We use VASP to calculate, with PBEsol, the change in volume per atom and substitution energy of 15 germanium-doped crystals. The table collects the results.

| crystal | crystal structure | defect | change in volume (%) | substitution energy (eV) |
|---|---|---|---|---|
| Si2N2O | Cmc2_1 | Ge-doped, cell of 30 atoms | 1.2 | 2.8 |
| GaAlN2 | P3m1 | Ge-doped, cell of 48 atoms | 1.1 | 4.2 |
| GaN | zinc blende | Ge-doped, cell of 32 atoms | 1.0 | 2.0 |
| AlInP2 | R3m | Ge-doped, cell of 28 atoms | 0.9 | 1.9 |
| Pd2Si | P-62m | Ge-doped, cell of 27 atoms | 0.8 | 0.8 |
| W2MoSi6 | Fmmm | Ge-doped, cell of 27 atoms | 0.6 | 0.7 |
| LiAlO2 | R-3m | Ge-doped, +1% biaxial strain in the (0001) plane, cell of 52 atoms | 0.6 | 6.1 |
| Si3Sn | R3m | Ge-doped, cell of 28 atoms | 0.4 | -0.1 |
| Al3Sb2As | P3m1 | Ge-doped, cell of 24 atoms | 0.3 | 1.0 |
| TaGa3 | I4/mmm | Ge-doped, cell of 36 atoms | 0.3 | 0.8 |
| GaIn3As4 | Amm2 | Ge-doped, cell of 32 atoms | 0.0 | 1.1 |
| TiAl6Mo | P4/mmm | Ge-doped, cell of 32 atoms | -0.1 | 0.0 |
| FeNiAs4 | R-3m | Ge-doped, cell of 24 atoms | -0.4 | -0.1 |
| MgNi2Sb | Heusler | Ge-doped, cell of 32 atoms | -1.5 | -0.2 |
| Al2SbP | R3m | Ge-doped, cell of 28 atoms | -2.0 | 0.4 |

- We find the largest change in volume per atom for Ge-doped Si2N2O, at 1.2 %, and the smallest change in volume per atom for Ge-doped Al2SbP, at -2.0 %.
- On the whole, the crystals with the higher substitution energy also have the larger change in volume per atom.
- The tendency fails for Ge-doped GaIn3As4 against Ge-doped W2MoSi6: the substitution energy of Ge-doped GaIn3As4 is higher (1.1 eV versus 0.7 eV), and still its change in volume per atom is smaller (0.0 % versus 0.6 %).
- The mean change in volume per atom comes to -1.1 % for the 3 crystals that contain antimony, against 0.5 % for the rest.